Each row is one of 10 films with (11-20) faces that contain phosphorus, with its calculated electron affinity and minimum direct gap. The method was HSE06@PBE, and the program was GPAW. The structures were relaxed beforehand with LDA.

```
crystal               crystal structure                   film  electron affinity (eV)  minimum direct gap (eV)
Al2AsP(11-20)                      P3m1                  3.9 Å                   3.433                    3.030
Ba2PCl(11-20)                      R-3m                  6.8 Å                   2.059                    1.291
GaAlP2(11-20)                      P3m1                 11.5 Å                   3.755                    2.454
Al2GaP3(11-20)                     P3m1                  7.7 Å                   4.067                    2.268
Ga2AsP(11-20)                       R3m                  3.9 Å                   3.412                    2.670
Ga3AsP2(11-20)                     P3m1                  5.8 Å                   4.781                    1.212
Al2Ga2In2As5P(11-20)                  –  8 Å, P at the surface                   3.808                    2.044
GaP(11-20)                     wurtzite                  7.6 Å                   3.522                    2.569
GaBP2(11-20)                        R3m                  5.2 Å                   3.643                    1.208
NaSnP(11-20)                     P6_3mc                  5.8 Å                   3.108                    1.602
```

Across these rows, electron affinity and minimum direct gap vary without a clear pattern. The electron affinity of Ga3AsP2(11-20) is the largest here, at 4.781 eV. That of Ba2PCl(11-20) is the smallest, at 2.059 eV. The mean electron affinity is 3.855 eV for the 7 crystals that contain gallium, and 2.867 eV for the rest.